# Computed volume per atom, formation energy and density for crystals that contain titanium

The volume per atom, formation energy and density of 18 crystals that contain titanium are listed in the table below. All values were calculated with PBE+D3(BJ) in GPAW.

| crystal | structure | volume per atom (Å³) | formation energy (eV/atom) | density (g/cm³) |
|---|---|---|---|---|
| TiMo3Te4Se4 | P3m1 | 22.046 | -0.5387 | 7.294 |
| Hf3Ti2Te4Se6 | P3m1 | 24.601 | -1.0644 | 7.269 |
| HfTiI8 | C2 | 37.662 | -1.1642 | 5.474 |
| TiW3Se5S3 | P3m1 | 19.102 | -0.7952 | 7.899 |
| HfTiBr5Cl3 | P1 | 29.159 | -1.6350 | 4.170 |
| TiSnN2Cl2 | Pmm2 | 17.968 | -0.8638 | 4.089 |
| TiSeS | R3m | 19.442 | -1.1502 | 4.524 |
| TiPtTe3S | Pm | 23.129 | -0.6350 | 7.871 |
| Ti2VSnSe8 | P-3m1 | 21.451 | -0.7773 | 5.787 |
| TiSe2 | CdI2 type | 20.461 | -1.1235 | 5.568 |
| ZrTiS4 | P-6m2 | 19.876 | -1.3609 | 3.722 |
| TiHgCl2O2 | Pmm2 | 18.487 | -1.6345 | 5.260 |
| Ti2Mo2SeS7 | P3m1 | 18.064 | -1.0914 | 4.528 |
| ZrTiSn2S8 | P2/m | 21.288 | -0.9781 | 4.115 |
| Ti2TeSe2S | Cm | 21.259 | -1.0940 | 5.381 |
| ZrHfTiSe6 | P312 | 22.953 | -1.2541 | 6.362 |
| Ti2I2BrCl3 | Pm | 28.480 | -1.4700 | 3.905 |
| Ti2VTe3Se3 | P3m1 | 22.497 | -0.7695 | 6.285 |

The largest volume per atom in the table is found for HfTiI8 (37.662 Å³), and the smallest volume per atom for TiSnN2Cl2 (17.968 Å³). No clear relation between density and volume per atom is apparent in this table.

The density is given by the mean atomic mass divided by the volume per atom. With the mass in u and the volume in Å³, the quotient is multiplied by 1.6605 to obtain g/cm³. Nearly matching densities (5.474 g/cm³ and 5.568 g/cm³) are found for HfTiI8 and TiSe2, yet their volumes per atom of 37.662 Å³ and 20.461 Å³ are clearly distinct. Averaged over the 4 crystals that contain hafnium, the volume per atom is 28.594 Å³. For the other crystals, the average is 20.968 Å³.